Below are 8 films with (11-20) faces with their minimum direct gap, surface energy and electron affinity. We computed them with PBEsol, using VASP.

```
crystal            crystal structure    film  minimum direct gap (eV)  surface energy (J/m²)  electron affinity (eV)
Sn2PbTe2Se(11-20)               P3m1   8.8 Å                    0.671                   0.33                   3.971
ScAlTeC(11-20)                   R3m   7.6 Å                    0.853                   0.73                   3.529
ScAlIn2As4(11-20)               P3m1  10.6 Å                    1.175                   0.57                   3.910
ZnSiN2(11-20)                    R3m   7.7 Å                    1.201                   1.26                   4.367
TlBiTeSe(11-20)                  R3m   4.4 Å                    1.293                   0.28                   3.555
LiInO2(11-20)                   R-3m   9.5 Å                    1.630                   1.44                   3.930
CdHgS2(11-20)                   P3m1   4.2 Å                    1.895                   0.26                   3.997
MgZn4Se4S(11-20)                 R3m   8.0 Å                    2.129                   0.41                   3.717
```

Across the table, the surface energy ranges from 0.26 J/m² for CdHgS2(11-20) to 1.44 J/m² for LiInO2(11-20). In this set, the minimum direct gap does not follow the surface energy in any clear way. The mean surface energy is 0.34 J/m² for the 3 crystals that contain selenium and 0.85 J/m² for the rest.